Here 10 scandium vacancies are listed with maximum shift of a host atom, outward shift of the neighbours and defect formation energy. These values were calculated in UPET 0.3.1 with PET-OMat-S+D3(BJ).

```json
[
  {"crystal": "Sc3GaO6", "crystal structure": "R-3", "defect": "Sc vacancy (site 1 of 2), cell of 39 atoms", "max. shift of a host atom (Å)": 0.48, "mean outward shift of neighbours (Å)": 0.1, "defect formation energy (eV)": 13.9},
  {"crystal": "Sc2GaInO6", "crystal structure": "R3", "defect": "Sc vacancy (site 2 of 2), cell of 39 atoms", "max. shift of a host atom (Å)": 0.20, "mean outward shift of neighbours (Å)": 0.2, "defect formation energy (eV)": 13.5},
  {"crystal": "ScAl3O6", "crystal structure": "P-3m1", "defect": "Sc vacancy, cell of 39 atoms", "max. shift of a host atom (Å)": 0.15, "mean outward shift of neighbours (Å)": 0.2, "defect formation energy (eV)": 13.4},
  {"crystal": "Sc2CdO4", "crystal structure": "spinel", "defect": "Sc vacancy, cell of 27 atoms", "max. shift of a host atom (Å)": 0.29, "mean outward shift of neighbours (Å)": 0.2, "defect formation energy (eV)": 13.4},
  {"crystal": "Sc2Zn2GaInO8", "crystal structure": "Cm", "defect": "Sc vacancy (site 1 of 2), cell of 27 atoms", "max. shift of a host atom (Å)": 0.36, "mean outward shift of neighbours (Å)": 0.1, "defect formation energy (eV)": 12.0},
  {"crystal": "Sc3BiO6", "crystal structure": "R3", "defect": "Sc vacancy (site 1 of 3), cell of 39 atoms", "max. shift of a host atom (Å)": 0.41, "mean outward shift of neighbours (Å)": 0.2, "defect formation energy (eV)": 10.6},
  {"crystal": "ScAlN2", "crystal structure": "P3m1", "defect": "Sc vacancy (site 4 of 4), cell of 47 atoms", "max. shift of a host atom (Å)": 0.19, "mean outward shift of neighbours (Å)": 0.0, "defect formation energy (eV)": 10.0},
  {"crystal": "ScAlCu2O4", "crystal structure": "P2/m", "defect": "Sc vacancy, cell of 31 atoms", "max. shift of a host atom (Å)": 0.23, "mean outward shift of neighbours (Å)": 0.1, "defect formation energy (eV)": 9.9},
  {"crystal": "Sc3InN4", "crystal structure": "Cmmm", "defect": "Sc vacancy (site 2 of 2), cell of 31 atoms", "max. shift of a host atom (Å)": 0.14, "mean outward shift of neighbours (Å)": 0.1, "defect formation energy (eV)": 9.4},
  {"crystal": "ScTaS6", "crystal structure": "Pm", "defect": "Sc vacancy, cell of 31 atoms", "max. shift of a host atom (Å)": 0.53, "mean outward shift of neighbours (Å)": -0.1, "defect formation energy (eV)": 6.5}
]
```

The maximum shift of a host atom ranges from 0.14 Å for the Sc vacancy in Sc3InN4 to 0.53 Å for the Sc vacancy in ScTaS6. In this table the outward shift of the neighbours and the maximum shift of a host atom show no clear relation. Averaged over the 3 crystals that contain aluminium, the maximum shift of a host atom is 0.19 Å. Averaged over the others, it is 0.34 Å. No charged defects are considered. The energies assume atoms are exchanged with the pure elements.